**Results for crystals that contain aluminium: longitudinal speed of sound, density and elastic constant C11**

For 8 crystals that contain aluminium, the following table gives the longitudinal speed of sound, density and elastic constant C11 as calculated with AM05 in SIESTA 5.4.2. The mean atomic mass is given by the formula and is not a calculated result.

```
crystal	longitudinal speed of sound (km/s)	density (g/cm³)	mean atomic mass (u)	C11 (GPa)
AlGaIn2Sb4 (P-42m)	3.7	5.2	101.7	64
LiAlSn (half-Heusler)	4.9	3.8	50.9	81
Al2SbP (P-4m2)	5.8	3.4	51.7	123
LiAlGe (half-Heusler)	6.3	3.3	35.5	123
AlRh (CsCl type)	6.5	8.2	64.9	314
LiAl (Fd-3m)	7.7	1.8	17.0	81
LiAlSi (half-Heusler)	8.4	2.0	20.7	132
ScAlN2 (R-3m)	10.3	4.2	25.0	471
```

The elastic constant C11 and the longitudinal speed of sound largely go together: a higher elastic constant C11 usually comes with a higher longitudinal speed of sound. Al2SbP and LiAl go against this tendency: Al2SbP has the higher elastic constant C11 (123 GPa against 81 GPa), yet its longitudinal speed of sound is lower (5.8 km/s against 7.7 km/s). The longitudinal speed of sound is highest for ScAlN2, at 10.3 km/s, and lowest for AlGaIn2Sb4, at 3.7 km/s.